Data set: mean nearest-neighbour distance, formation energy, density and density of states near the Fermi level of crystals that contain sulfur

For 7 crystals that contain sulfur, we report the mean nearest-neighbour distance, formation energy, density and density of states near the Fermi level as obtained from calculations with r2SCAN, run in VASP.

```
crystal      structure  mean nearest-neighbour distance (Å)  formation energy (eV/atom)  density (g/cm³)  DOS within 0.2 eV of the Fermi level (states/eV per atom)
WCS               C2/m                               2.0700                      0.2874             10.6                                                       0.38
CdPtS2          P4/mmm                               2.6058                     -0.2826              8.6                                                       0.28
Cu2HgPbSeS3         Cm                               2.3818                     -0.2879              6.4                                                       0.24
Zn3Sn2Se4S          Cm                               2.5428                     -0.4554              5.8                                                       0.07
Ga2TeS2         I4/mmm                               2.6796                     -0.0290              5.6                                                       0.64
Na4OsSN2        P4/mmm                               2.3086                     -0.4752              4.4                                                       0.15
WMoS6             P4mm                               2.2089                     -0.1455              3.3                                                       0.22
```

Of all entries, Ga2TeS2 has the highest density of states near the Fermi level, at 0.64 states/eV per atom, while Zn3Sn2Se4S has the lowest density of states near the Fermi level, at 0.07 states/eV per atom. Looking at the density of states near the Fermi level and the formation energy side by side, the two tend to increase together: a higher density of states near the Fermi level mostly comes with a higher formation energy. One departure from this trend is CdPtS2: its density of states near the Fermi level of 0.28 states/eV per atom is higher than that of WMoS6 (0.22 states/eV per atom), yet its formation energy, -0.2826 eV/atom, is lower than the -0.1455 eV/atom of WMoS6.